# Crystals of space group P4/mmm: maximum zone-centre phonon frequency without LO shift and Poisson's ratio

The table lists the maximum zone-centre phonon frequency without LO shift and Poisson's ratio of 9 crystals of space group P4/mmm. All values were calculated with PET-OMAD-S in UPET 0.3.1.

| crystal | max. phonon at Γ, no LO shift (cm⁻¹) | Poisson's ratio |
|---|---|---|
| RbKH2 | 729.6 | 0.22 |
| HfTiN2 | 571.2 | 0.26 |
| ZrHfCN | 571.1 | 0.22 |
| TaNbN2 | 518.5 | 0.31 |
| NbAl2Ru3 | 376.0 | 0.27 |
| NbCu | 235.1 | 0.35 |
| Ge4Se3S | 186.9 | 0.29 |
| AgAu | 158.2 | 0.37 |
| CsHgIBr2 | 142.3 | 0.31 |

Where the maximum zone-centre phonon frequency without LO shift is higher, the Poisson's ratio is usually lower. TaNbN2 and Ge4Se3S run the other way. The maximum zone-centre phonon frequency without LO shift of TaNbN2, at 518.5 cm⁻¹, is higher than the 186.9 cm⁻¹ of Ge4Se3S, yet the Poisson's ratio of TaNbN2 is higher, at 0.31 against 0.29.